Crystals of space group R-3m that contain nitrogen and their calculated maximum zone-centre phonon frequency without LO shift and bulk modulus

Listed below are the maximum zone-centre phonon frequency without LO shift and bulk modulus of 16 crystals of space group R-3m that contain nitrogen, as calculated in UPET with PET-OMAD-S+D3(BJ).

```
crystal	max. phonon at Γ, no LO shift (cm⁻¹)	bulk modulus (GPa)
YInN2	565.2	172
ScInN2	591.1	202
Y3Sc2N5	614.1	182
Y2ScGaN4	628.2	188
ZnGeN2	635.8	218
Sc3In2N5	647.8	199
YScGa2N4	654.7	206
YSc6N7	666.7	199
Sc6GaN7	676.8	216
Sc6AlN7	692.1	223
Sc5Al2N7	715.3	227
ZnSiN2	750.4	265
ScAl2GaN4	762.5	237
Hf3Ge3N8	807.3	223
SiGe5N8	869.1	256
Si3Ge3N8	922.9	270
```

Crystals with a higher maximum zone-centre phonon frequency without LO shift tend to have a higher bulk modulus as well, although the relation is not strict. The tendency does not hold for YSc6N7 and ZnGeN2. The maximum zone-centre phonon frequency without LO shift is 666.7 cm⁻¹ for YSc6N7 and 635.8 cm⁻¹ for ZnGeN2, but the bulk modulus of YSc6N7, 199 GPa, is lower than the 218 GPa of ZnGeN2. The mean bulk modulus is 264 GPa for the 3 crystals that contain silicon and 207 GPa for those that do not. Among these crystals, the bulk modulus is highest for Si3Ge3N8 (270 GPa) and lowest for YInN2 (172 GPa).